# The longitudinal speed of sound, Poisson's ratio and formation energy of crystals of space group Imm2

Calculations with MACE-MPA-0 in MACE give the longitudinal speed of sound, Poisson's ratio and formation energy of the 8 crystals of space group Imm2 listed in the table below.

```
crystal,longitudinal speed of sound (km/s),Poisson's ratio,formation energy (eV/atom)
In3SbN2,4.074,0.37,0.14
CoCu3,4.949,0.34,0.13
GaIn2Tl2Sb5,3.166,0.33,-0.02
HfTiPb2O6,4.535,0.31,-2.59
Hf3MoN2,4.906,0.31,-1.07
Hf2Ti4TaNbO16,6.737,0.30,-3.21
NaLi3Cu4O4,4.964,0.29,-1.20
Si2N2O,10.598,0.29,-1.71
```

The longitudinal speed of sound spans a range from 3.166 km/s for GaIn2Tl2Sb5 up to 10.598 km/s for Si2N2O. As a broad tendency, the crystals with the higher Poisson's ratio are those with the lower longitudinal speed of sound, but the tendency admits exceptions. The tendency does not hold for CoCu3 and HfTiPb2O6. Here the crystal with the higher Poisson's ratio, CoCu3 (0.34 against 0.31), has the higher longitudinal speed of sound: 4.949 km/s against 4.535 km/s. It is useful to split the table. The 4 crystals that contain oxygen average 6.709 km/s in longitudinal speed of sound, while the others average 4.274 km/s.